A table of change in volume per atom and distance to the site's neighbours for point defects in crystals that contain indium

Using r2SCAN+rVV10 in the unnamed plane-wave code, we calculated the change in volume per atom and distance to the site's neighbours of 16 point defects in crystals that contain indium, and the results are listed below.

| crystal | crystal structure | defect | change in volume (%) | mean distance to neighbours (Å) |
|---|---|---|---|---|
| InSe | R3m | 7.14% Pd | -4.6 | 2.66 |
| GaIn2N3 | P3m1 | 25% Mg | -2.7 | 2.09 |
| ScInTe3 | Cmc2_1 | Mn-doped, cell of 30 atoms | -1.4 | 2.88 |
| InAs | zinc blende | Pd-doped, cell of 32 atoms | -1.4 | 2.45 |
| InS | Pnnm | 25% Pb | -0.9 | 2.85 |
| GaInSb2 | P3m1 | Cd-doped, cell of 36 atoms | -0.7 | 2.76 |
| ScAlInN3 | P-3m1 | Ti-doped, cell of 48 atoms | -0.6 | 2.17 |
| InAg3 | Cu3Au type | Ge-doped, cell of 32 atoms | -0.4 | 2.91 |
| InMo3Se3 | P6_3/m | 8.33% Cl | -0.3 | 2.63 |
| ScGa2InO6 | R3 | Ge-doped, cell of 40 atoms | -0.2 | 1.99 |
| GaInAs2 | P3m1 | Sn-doped, cell of 32 atoms | 0.6 | 2.63 |
| Al3InBAs5 | R3m | Pb-doped, cell of 40 atoms | 0.9 | 2.70 |
| AlIn | P4/mmm | Pb-doped, cell of 32 atoms | 1.3 | 3.19 |
| In2Ni3Se2 | R-3m | Pt-doped, cell of 28 atoms | 1.5 | 2.42 |
| In5As2P2N | R3m | 25% Se | 2.6 | 2.71 |
| In6SbAs2P3 | P31m | 16.7% Pb | 3.8 | 2.80 |

For these crystals, distance to the site's neighbours and change in volume per atom do not follow each other in any clear way. On average, the distance to the site's neighbours is 2.32 Å for the 3 crystals that contain nitrogen, and 2.68 Å for the others.